Results for crystals that contain zinc: band gap, mean nearest-neighbour distance, formation energy and effective hole mass

The table lists the band gap, mean nearest-neighbour distance, formation energy and effective hole mass of 8 crystals that contain zinc, calculated with PBEsol in Quantum ESPRESSO 7.5.

\begin{tabular}{lrrrrr}
\hline
crystal & structure & band gap (eV) & mean nearest-neighbour distance (Å) & formation energy (eV/atom) & hole mass (mₑ) \\
\hline
MgZnSiS4 & Imma & 0.38 & 2.338 & -0.78 & 1.04 \\
Zn3CdTe4 & P-43m & 1.01 & 2.660 & -0.38 & 0.18 \\
MgZn2CdSe4 & Pm & 1.06 & 2.478 & -0.75 & 0.26 \\
HfZnN2 & I4\_1/amd & 1.07 & 2.179 & -1.06 & 0.56 \\
Ca2Zn2SO3 & Pmm2 & 1.27 & 2.197 & -1.81 & 0.48 \\
MgZn4Se5 & R3m & 1.33 & 2.446 & -0.76 & 0.26 \\
ScZn2CuS4 & I-42m & 1.58 & 2.314 & -0.98 & 1.06 \\
VZn2BO6 & R3 & 2.31 & 1.643 & -1.98 & 2.15 \\
\hline
\end{tabular}

Of all entries, Zn3CdTe4 has the largest mean nearest-neighbour distance, 2.660 Å, and VZn2BO6 the smallest, 1.643 Å. Crystals with a larger mean nearest-neighbour distance mostly have a higher formation energy as well, though not without exception. Compare Ca2Zn2SO3 and HfZnN2: the mean nearest-neighbour distance is 2.197 Å for Ca2Zn2SO3 and 2.179 Å for HfZnN2, yet the formation energy of Ca2Zn2SO3, -1.81 eV/atom, is lower than that of HfZnN2, -1.06 eV/atom.